The mean nearest-neighbour distance and band gap were calculated for 9 crystals that contain barium. The method is r2SCAN+rVV10. The program is VASP. The column for mean atomic mass follows directly from each formula.

| crystal | structure | mean nearest-neighbour distance (Å) | band gap (eV) | mean atomic mass (u) |
|---|---|---|---|---|
| BaAlSiH | P3m1 | 2.141 | 0.9 | 48.4 |
| Ba2SO | P4/mmm | 3.021 | 1.9 | 80.7 |
| Ba2TaBiO6 | Pmm2 | 2.130 | 2.0 | 76.1 |
| BaSrTi2O6 | P4/mmm | 2.134 | 2.2 | 41.7 |
| BaO | NiAs type | 2.728 | 2.9 | 76.7 |
| BaZrO3 | I4/mcm | 2.259 | 3.7 | 55.3 |
| BaSrZr2O6 | P4/mmm | 2.248 | 3.8 | 50.3 |
| BaSrHf2O6 | P4/mmm | 2.224 | 4.2 | 67.8 |
| BaSc2B2O7 | R32 | 1.619 | 4.5 | 30.1 |

The mean atomic mass and the mean nearest-neighbour distance tend to rise together. A higher mean atomic mass mostly goes with a larger mean nearest-neighbour distance. One exception is Ba2TaBiO6. It has a higher mean atomic mass than BaSrZr2O6 (76.1 u against 50.3 u), but a smaller mean nearest-neighbour distance (2.130 Å against 2.248 Å). Compare Ba2TaBiO6 (mean atomic mass 76.1 u) with BaO (mean atomic mass 76.7 u). The mean atomic mass is nearly the same. The mean nearest-neighbour distance is not: 2.130 Å against 2.728 Å. The largest value of the mean nearest-neighbour distance is 3.021 Å, for Ba2SO. The smallest is 1.619 Å, for BaSc2B2O7.